Values of surface energy relative to the bulk and H2, minimum direct gap and ionisation energy are given for 11 films with (11-20) faces that contain germanium. All were obtained from PBEsol calculations performed with GPAW 26.7.0.

```
crystal         crystal structure             film  surface energy against bulk and H2 (J/m²)  minimum direct gap (eV)  ionisation energy (eV)
Ge(11-20)                P6_3/mmc  4.0 Å, H-capped                                        0.3                     2.98                     5.4
Ge3Sn(11-20)                  R3m  8.4 Å, H-capped                                        0.4                     0.94                     4.5
Ge5Sn(11-20)                 P3m1  6.2 Å, H-capped                                        0.3                     1.40                     4.6
SiGe3(11-20)                 P3m1  5.9 Å, H-capped                                        0.3                     2.24                     5.0
SiGe(11-20)                  R-3m  5.9 Å, H-capped                                        0.3                     1.40                     4.7
SiGe2Sn(11-20)                R3m  6.2 Å, H-capped                                        0.3                     1.37                     4.7
Si5Ge(11-20)                 P3m1  3.9 Å, H-capped                                        0.2                     2.04                     5.0
GeSn(11-20)              wurtzite  6.5 Å, H-capped                                        0.4                     1.74                     5.0
SiGeSn2(11-20)               P3m1  4.2 Å, H-capped                                        0.2                     2.55                     5.3
SiGe2(11-20)                 P3m1  4.0 Å, H-capped                                        0.3                     2.06                     4.9
Ge2Sn(11-20)                 P3m1  6.3 Å, H-capped                                        0.4                     1.32                     4.6
```

Ge(11-20) has the highest ionisation energy in the table, 5.4 eV. The lowest value, 4.5 eV, belongs to Ge3Sn(11-20). The table shows a tendency for the minimum direct gap to rise with the ionisation energy. GeSn(11-20) and SiGe2(11-20) are one exception. GeSn(11-20) has the higher ionisation energy of the two, 5.0 eV compared with 4.9 eV, while its minimum direct gap, 1.74 eV, is smaller than that of SiGe2(11-20), 2.06 eV.